**Computed electron affinity, minimum direct gap and surface energy for films with (001) faces that contain sulfur**

Using the unnamed code at the r2SCAN level, I obtained the electron affinity, minimum direct gap and surface energy of 11 films with (001) faces that contain sulfur, as listed below.

```
crystal         crystal structure    film  electron affinity (eV)  minimum direct gap (eV)  surface energy (J/m²)
TaInSe2S2(001)             P2_1/c   6.3 Å                   4.989                    1.199                  0.231
Ba2SrS3(001)                 Immm  13.2 Å                   1.433                    2.472                  0.709
CaSO4(001)                   Cmcm  10.5 Å                   1.130                    6.920                  0.430
BaTiS4(001)                  C2/c   8.3 Å                   3.775                    1.600                  0.308
MgNb2S4(001)                 Pnnm   8.4 Å                   4.183                    0.164                  1.590
Li2SO4(001)                P2_1/c   7.9 Å                   0.735                    6.580                  0.309
PbS(001)                rock salt  11.9 Å                   2.880                    1.764                  0.174
KNa2SbS4(001)               I-42m  11.7 Å                   3.701                    2.737                  0.217
RuS2(001)                    Pa-3   5.6 Å                   4.031                    1.200                  1.248
Ag2SO3(001)                P2_1/c   4.7 Å                   3.343                    3.251                  0.357
Bi2SO2(001)                  Pnnm   7.6 Å                   3.134                    2.068                  0.542
```

In most cases, the crystal with the larger minimum direct gap has the smaller electron affinity. I note an exception in KNa2SbS4(001) and PbS(001): KNa2SbS4(001) has the larger minimum direct gap (2.737 eV, against 1.764 eV for PbS(001)), while its electron affinity of 3.701 eV is larger than the 2.880 eV of PbS(001).